Here are density, volume per atom and product of resistivity and mean free path for 8 crystals of the CsCl type. Every value was calculated with PBEsol, using GPAW.

| crystal | density (g/cm³) | volume per atom (Å³) | resistivity × mean free path (×10⁻¹⁶ Ω m²) |
|---|---|---|---|
| RbW | 9.39 | 23.824 | 8.2 |
| WMo | 14.99 | 15.495 | 6.9 |
| TaAl | 10.55 | 16.370 | 6.9 |
| AlRh | 8.13 | 13.258 | 16.9 |
| KLi | 0.86 | 44.236 | 18.9 |
| BeNi | 6.47 | 8.691 | 6.7 |
| BeCo | 6.60 | 8.552 | 4.8 |
| LaHg | 9.88 | 28.531 | 10.2 |

KLi has the largest product of resistivity and mean free path here (18.9 ×10⁻¹⁶ Ω m²), and BeCo the smallest (4.8 ×10⁻¹⁶ Ω m²). In general, a larger volume per atom comes with a larger product of resistivity and mean free path in this table. Compare RbW with AlRh: RbW has the larger volume per atom, 23.824 Å³ against 13.258 Å³, while its product of resistivity and mean free path of 8.2 ×10⁻¹⁶ Ω m² is smaller than the 16.9 ×10⁻¹⁶ Ω m² of AlRh.